Density of states near the Fermi level and maximum atomic spin moment of point defects in crystals that contain nickel

This table gives calculated density of states near the Fermi level and maximum atomic spin moment for 10 point defects in crystals that contain nickel. The method is PBEsol, and the calculations were done in Quantum ESPRESSO.

| crystal | crystal structure | defect | DOS within 0.4 eV of the Fermi level (states/eV per atom) | max. spin moment of an atom (μB) |
|---|---|---|---|---|
| MnAlNi2 | Heusler | 25% Cr | 0.8 | 3.132 |
| Fe6NiPt | P4/mmm | Ni-on-Pt antisite, cell of 32 atoms | 1.0 | 2.750 |
| MnNi6Pd | P4/mmm | 16.7% Zn | 1.2 | 3.058 |
| Ni2Pd | P-3m1 | Ni vacancy, cell of 26 atoms | 1.5 | 0.849 |
| Al3CoNiCu | Amm2 | Fe-doped, cell of 24 atoms | 0.5 | 0.238 |
| Co3Ni4Cu | P3m1 | 25% Pd | 1.1 | 1.867 |
| CoNiPd | P3m1 | 25% Ag | 1.1 | 1.926 |
| FeCo2Ni | P4/mmm | 25% Cu | 1.0 | 2.612 |
| Ni | fcc | 12.5% Mn | 1.2 | 3.088 |
| CoNi2Cu3 | P3m1 | 12.5% Ga | 0.8 | 1.711 |

The density of states near the Fermi level does not follow the maximum atomic spin moment in any consistent way here. The mean density of states near the Fermi level is 1.3 states/eV per atom for the 3 crystals that contain palladium and 0.9 states/eV per atom for all others. At one end of the density of states near the Fermi level column stands the Ni vacancy in Ni2Pd with 1.5 states/eV per atom. At the other end stands Fe-doped Al3CoNiCu with 0.5 states/eV per atom.